## Comparing crystals of space group Cmcm that contain oxygen by net spin moment per atom and band gap

In this example, the unnamed code and r2SCAN were used to calculate the net spin moment per atom and band gap for 6 crystals of space group Cmcm that contain oxygen, and the results are collected in the table below. One detail to keep in mind is that the crystal structures were relaxed with PBE before these calculations were made. The mean atomic mass in the table is not a calculated result. It follows directly from the chemical formula.

```
crystal  mean atomic mass (u)  net moment per atom (μB)  band gap (eV)
NiAgO2                  49.64                       0.0           0.00
FeAgO2                  48.93                       0.0           0.85
RbKNiO2                 43.05                       0.4           1.78
Fe4O5                   33.71                       2.0           0.00
Mn4O5                   33.31                       2.0           0.00
Na2FeO4                 23.69                       0.3           1.32
```

It is worth checking whether band gap and net spin moment per atom are related. For these crystals, no clear link can be seen.